**Calculated Young's modulus and volume per atom of crystals that contain germanium**

We calculated the Young's modulus and volume per atom of 9 crystals that contain germanium using MACE-MPA-0 as implemented in MACE 0.3.16, and the results are collected in the following table.

| crystal | structure | Young's modulus (GPa) | volume per atom (Å³) |
|---|---|---|---|
| GeSn3Pb4 | Cm | 21 | 37.4 |
| Ge4SeS7 | R3m | 79 | 20.3 |
| Hf2Ti4SiGeO16 | I222 | 157 | 11.8 |
| GeSn8C | Imm2 | 43 | 29.4 |
| FeNiGe2O6 | R-3 | 121 | 11.4 |
| ZrHfGe2O8 | Pmmm | 240 | 11.5 |
| SiGe7Sn2 | Cm | 76 | 25.1 |
| Si3GeSn4O16 | Immm | 309 | 10.4 |
| Si5Ge5Sn2 | P3m1 | 84 | 23.9 |

Among the crystals in the table, GeSn3Pb4 has the largest volume per atom (37.4 Å³), whereas Si3GeSn4O16 has the smallest (10.4 Å³). The volume per atom tends to decrease as the Young's modulus increases, so that crystals whose Young's modulus is higher mostly show a smaller volume per atom. Not all pairs follow the trend. For Hf2Ti4SiGeO16, the Young's modulus is higher than for FeNiGe2O6 (157 GPa against 121 GPa), while the volume per atom of Hf2Ti4SiGeO16 (11.8 Å³) is larger than that of FeNiGe2O6 (11.4 Å³). For the 4 crystals that contain oxygen, the mean volume per atom amounts to 11.3 Å³, whereas the other crystals have a mean of 27.2 Å³.